The table below lists 11 films that contain lithium with their density of states near the Fermi level and mean nearest-neighbour distance. All values were calculated with PBEsol in the unnamed plane-wave code.

```
crystal            crystal structure                     film  DOS within 0.2 eV of the Fermi level (states/eV per atom)  mean nearest-neighbour distance (Å)
BaCaLi4(10-10)                     –  11 Å, Ba at the surface                                                       0.84                               3.1391
Li5Sc2(110)                        –  11 Å, Sc at the surface                                                       1.20                               3.0227
NaLi(110)                          –  10 Å, Na at the surface                                                       0.49                               2.9466
Li4MgHg2Ge(11-20)                R3m                   11.4 Å                                                       0.28                               2.7038
LiAg(110)                          –  11 Å, Li at the surface                                                       0.31                               2.6603
Li6ZnAg(10-10)                  R-3m                    6.5 Å                                                       0.41                               2.6583
Li3ZnGa2(010)                      –   9 Å, Zn at the surface                                                       0.43                               2.6236
Li2AuP(0001)                P6_3/mmc                   15.5 Å                                                       0.08                               2.4992
LiCo2CuSi4(010)                    –  11 Å, Li at the surface                                                       0.41                               2.3091
Li4VFeO4F2(100)                    –   9 Å, Fe at the surface                                                       0.31                               1.9126
LiC6(10-10)                   P6/mmm                   14.9 Å                                                       0.25                               1.5218
```

The density of states near the Fermi level ranges from 0.08 states/eV per atom for Li2AuP(0001) up to 1.20 states/eV per atom for Li5Sc2(110). If you compare pairs of crystals, the one with the larger mean nearest-neighbour distance mostly also has the higher density of states near the Fermi level. Compare Li4MgHg2Ge(11-20) with LiCo2CuSi4(010): Li4MgHg2Ge(11-20) has a larger mean nearest-neighbour distance (2.7038 Å versus 2.3091 Å), and still its density of states near the Fermi level of 0.28 states/eV per atom is lower than the 0.41 states/eV per atom of LiCo2CuSi4(010).